Below are the elastic constant C33, Debye temperature, longitudinal speed of sound and volume per atom of 15 crystals that contain zinc. All values come from PET-MAD-S 1.6 calculations run in UPET.

```
crystal,structure,C33 (GPa),elastic Debye temperature (K),longitudinal speed of sound (km/s),volume per atom (Å³)
K2ZnSiSe4,I-4,27.3,198,3.486,27.9
Zn2CdBr4F2,I4/mmm,131.5,213,3.637,24.5
ZnCd2Se3,I-4m2,71.0,212,3.778,26.7
LuZnAgP2,P3m1,151.7,209,4.004,18.6
ZrZn3,Fm-3m,125.9,245,4.072,16.0
ZnSe,wurtzite,117.0,273,4.326,22.8
MgZnSe2,P-6m2,70.3,251,4.343,23.4
ZnAg2SiS4,I-4,69.6,226,4.348,20.8
ZnGeSe2,R-3m,115.3,286,4.377,20.5
K2ZnCdP2,P-6m2,47.0,308,4.659,26.0
ZnCd2N2,I4/mmm,222.0,322,4.789,14.4
MgZnSeS,P3m1,105.0,302,5.005,22.8
MgZn4SeS4,R3m,127.0,332,5.232,20.8
ZnO,wurtzite,219.4,395,5.957,11.8
ZnSiN2,R3m,369.8,685,8.102,10.4
```

Among these crystals, ZnSiN2 has the highest elastic constant C33 (369.8 GPa) and K2ZnSiSe4 the lowest (27.3 GPa). Where the volume per atom is larger, the elastic constant C33 is usually lower. For Zn2CdBr4F2 and ZnAg2SiS4, things go the other way: Zn2CdBr4F2 leads in volume per atom with 24.5 Å³ against 20.8 Å³, but its elastic constant C33 is higher, at 131.5 GPa compared with 69.6 GPa.